Below are maximum atomic spin moment and maximum gap near the Fermi level of 8 point defects in crystals that contain gallium, calculated with r2SCAN using GPAW. The crystal structures were relaxed beforehand with PBEsol.

| crystal | crystal structure | defect | max. spin moment of an atom (μB) | max. gap near the Fermi level (eV) |
|---|---|---|---|---|
| Ga2O3 | R-3c | 25% Cd | 0.133 | 2.45 |
| AlGaIn2O6 | Cm | Cd-doped, cell of 30 atoms | 0.171 | 2.19 |
| GaAlN2 | R3m | Pb-doped, cell of 28 atoms | 0.123 | 1.76 |
| GaAlP2 | R3m | P vacancy (next to 1 Al and 3 Ga), cell of 27 atoms | 0.087 | 1.30 |
| AlGa2In3P6 | Pm | In vacancy (site 3 of 3), cell of 23 atoms | 0.196 | 1.26 |
| GaTe | – | Ga-on-Te antisite, sheet, cell of 36 atoms | 0.118 | 0.97 |
| AlGa5P6 | P3m1 | P vacancy (site 5 of 6), cell of 35 atoms | 0.062 | 0.88 |
| Ga4SeS3 | Pm | Ga interstitial, cell of 33 atoms | 0.161 | 0.59 |

The largest maximum atomic spin moment in the table belongs to the In vacancy in AlGa2In3P6, at 0.196 μB, and the smallest to the P vacancy in AlGa5P6, at 0.062 μB. Sorting the table by maximum atomic spin moment leaves the maximum gap near the Fermi level without any clear pattern.